The table lists 16 crystals of space group P3m1 with their maximum zone-centre phonon frequency without LO shift, elastic constant C33, shear modulus and elastic constant C13. All values come from PET-OMAD-S+D3(BJ) calculations run in UPET.

| crystal | max. phonon at Γ, no LO shift (cm⁻¹) | C33 (GPa) | shear modulus (GPa) | C13 (GPa) |
|---|---|---|---|---|
| Si5PbC6 | 915 | 475 | 137 | 64.6 |
| Si2SnC3 | 865 | 442 | 126 | 73.8 |
| TiSi3C4 | 873 | 420 | 110 | 92.2 |
| Hf2Si3C5 | 894 | 389 | 48 | 96.3 |
| ScGa5N6 | 727 | 333 | 77 | 104.2 |
| Ga2AsP | 353 | 165 | 41 | 35.6 |
| Al2AsP | 425 | 158 | 38 | 44.1 |
| ZnHgS2 | 340 | 131 | 21 | 52.3 |
| Al2SbAs | 364 | 123 | 29 | 36.0 |
| In2AsP | 310 | 118 | 27 | 38.0 |
| Zn3Te2S | 314 | 112 | 26 | 36.6 |
| MgZnSe2 | 303 | 97 | 16 | 38.5 |
| YAgSe2 | 221 | 88 | 15 | 52.7 |
| Zn2IN | 633 | 87 | 14 | 19.4 |
| Zn2PCl | 381 | 57 | 17 | 15.5 |
| MgCdPI | 399 | 39 | 9 | 10.3 |

Now compare the elastic constant C33 with the shear modulus. Crystals whose elastic constant C33 is higher mostly have a higher shear modulus too. This is a tendency, not a strict rule. ZnHgS2 and In2AsP break the pattern. The elastic constant C33 of ZnHgS2 is higher: 131 GPa against 118 GPa. But its shear modulus is lower: 21 GPa against 27 GPa. Take this series: Al2AsP 158 GPa, Ga2AsP 165 GPa, In2AsP 118 GPa. One element steps down its group. The elastic constant C33 goes up at some steps and down at others. Group the crystals. The 4 that contain silicon have a mean elastic constant C33 of 432 GPa. The remaining ones have a mean of 126 GPa. Si5PbC6 has the highest elastic constant C33 here, 475 GPa. MgCdPI has the lowest, 39 GPa.